Comparison of elastic constant C12, Debye temperature, formation energy and elastic constant C44 across crystals that contain antimony

The table below lists the elastic constant C12, Debye temperature, formation energy and elastic constant C44 of 7 crystals that contain antimony, as calculated with r2SCAN in the unnamed code.

| crystal | C12 (GPa) | elastic Debye temperature (K) | formation energy (eV/atom) | C44 (GPa) |
|---|---|---|---|---|
| Li2NbSbO6 (R-3) | 55 | 691.2 | −2.3040 | 126.64 |
| ThSb2 (P4/nmm) | 67 | 212.4 | −0.9269 | 24.36 |
| Mg3Sb2 (P-3m1) | 40 | 245.1 | −0.4936 | 15.84 |
| PdSb (NiAs type) | 109 | 238.2 | −0.4333 | 44.62 |
| In6SbAs5 (P3m1) | 38 | 234.2 | −0.3498 | 23.72 |
| GaSb (zinc blende) | 37 | 270.1 | −0.2347 | 43.64 |
| Al3GaIn2Sb6 (P3m1) | 34 | 252.4 | −0.2263 | 22.81 |

The formation energy ranges from −2.3040 eV/atom for Li2NbSbO6 to −0.2263 eV/atom for Al3GaIn2Sb6. The elastic constant C12 and the formation energy are seen to move in opposite directions in most cases, so that crystals with a higher elastic constant C12 tend to show a lower formation energy. The trend does not hold for PdSb and Li2NbSbO6: although PdSb has the higher elastic constant C12 of the two (109 GPa against 55 GPa), its formation energy of −0.4333 eV/atom is higher than the −2.3040 eV/atom of Li2NbSbO6.